### Computed transverse speed of sound, density, Poisson's ratio and shear modulus of crystals of space group Pc

The table lists 10 crystals of space group Pc with their transverse speed of sound, density, Poisson's ratio and shear modulus, calculated with SevenNet-l3i5 in SevenNet.

| crystal | transverse speed of sound (km/s) | density (g/cm³) | Poisson's ratio | shear modulus (GPa) |
|---|---|---|---|---|
| Li2AlGaO4 | 3.852 | 3.346 | 0.2617 | 50 |
| TiSnS4 | 2.271 | 4.118 | 0.3254 | 21 |
| ZrSnS4 | 2.290 | 4.414 | 0.3052 | 23 |
| HfSnS4 | 2.115 | 5.644 | 0.3072 | 25 |
| ZrGeO4 | 3.768 | 5.728 | 0.3091 | 81 |
| ScTaO4 | 3.044 | 7.130 | 0.2633 | 66 |
| TiWO4 | 2.909 | 7.547 | 0.3131 | 64 |
| ZrWO4 | 2.919 | 7.848 | 0.3534 | 67 |
| HfGeO4 | 3.294 | 8.130 | 0.3049 | 88 |
| HfWO4 | 2.652 | 10.047 | 0.3509 | 71 |

- Of all entries, HfWO4 has the highest density (10.047 g/cm³) and Li2AlGaO4 has the lowest (3.346 g/cm³).
- A higher density tends to go with a higher shear modulus in this table.
- The tendency does not hold for ZrSnS4 and Li2AlGaO4. Although ZrSnS4 has the higher density, 4.414 g/cm³ compared with 3.346 g/cm³, its shear modulus of 23 GPa is lower than the 50 GPa of Li2AlGaO4.
- Another exception is TiWO4 compared with ZrGeO4. Although TiWO4 has the higher density, 7.547 g/cm³ against 5.728 g/cm³ for ZrGeO4, it has a lower shear modulus: 64 GPa against 81 GPa.
- Along TiWO4 7.547 g/cm³, ZrWO4 7.848 g/cm³, HfWO4 10.047 g/cm³, where one element is replaced by the next in its group, the density grows step by step.